We consider 6 crystals of space group Immm. Their minimum direct gap, lattice parameter b and lattice parameter a were calculated with VASP at the PBE+D3 level and are listed below.

| crystal | minimum direct gap (eV) | b (Å) | a (Å) |
|---|---|---|---|
| KC | 3.29 | 6.01 | 4.7526 |
| LiC | 3.48 | 4.80 | 3.5760 |
| Mg4HgO5 | 1.56 | 4.37 | 3.0717 |
| CaMg4O5 | 4.18 | 4.40 | 3.0461 |
| Mg4CdO5 | 2.80 | 4.37 | 3.0434 |
| Mg4ZnO5 | 3.55 | 4.23 | 2.9925 |

The lattice parameter a ranges from 2.9925 Å for Mg4ZnO5 to 4.7526 Å for KC. On the whole, the crystals with the larger lattice parameter a are also those with the larger lattice parameter b. Compare Mg4HgO5 with CaMg4O5. The lattice parameter a is larger for Mg4HgO5 (3.0717 Å, against 3.0461 Å), while the lattice parameter b of Mg4HgO5 is smaller (4.37 Å, against 4.40 Å). Along Mg4ZnO5 2.9925 Å, Mg4CdO5 3.0434 Å, Mg4HgO5 3.0717 Å, where one element descends its group, the lattice parameter a rises steadily.